The table lists the outward shift of the neighbours, defect formation energy and maximum shift of a host atom of 8 silicon vacancies, calculated with PBEsol in the unnamed plane-wave code.

```
crystal,crystal structure,defect,mean outward shift of neighbours (Å),defect formation energy (eV),max. shift of a host atom (Å)
MoSiC2,P3m1,"Si vacancy (site 1 of 2), cell of 31 atoms",0.18,5.8,0.2
TiTaSi4,F222,"Si vacancy (10-fold site), cell of 35 atoms",-0.03,2.5,0.1
Hf2Ni2Si3,Cmcm,"Si vacancy (6-fold site), cell of 27 atoms",-0.01,3.5,0.1
Si9C,R3m,"Si vacancy (site 8 of 9), cell of 39 atoms",-0.28,2.9,0.3
SrAuSi3,I4mm,"Si vacancy (4-fold site), +0.75% biaxial strain in the (001) plane, cell of 24 atoms",0.08,0.7,0.1
GaCuSiSe4,I-4,"Si vacancy, cell of 34 atoms",-0.51,2.4,0.8
Co3NiSi3Ge,R3,"Si vacancy, cell of 31 atoms",-0.01,1.4,0.1
Si3Ge,P3m1,"Si vacancy (site 6 of 12), cell of 47 atoms",-0.30,3.3,0.6
```

Outward shift of the neighbours and maximum shift of a host atom mostly run opposite: a larger outward shift of the neighbours usually means a smaller maximum shift of a host atom. An exception: the outward shift of the neighbours of the Si vacancy in MoSiC2 is larger than that of the Si vacancy in TiTaSi4 (0.18 Å against -0.03 Å), but its maximum shift of a host atom is larger (0.2 Å against 0.1 Å).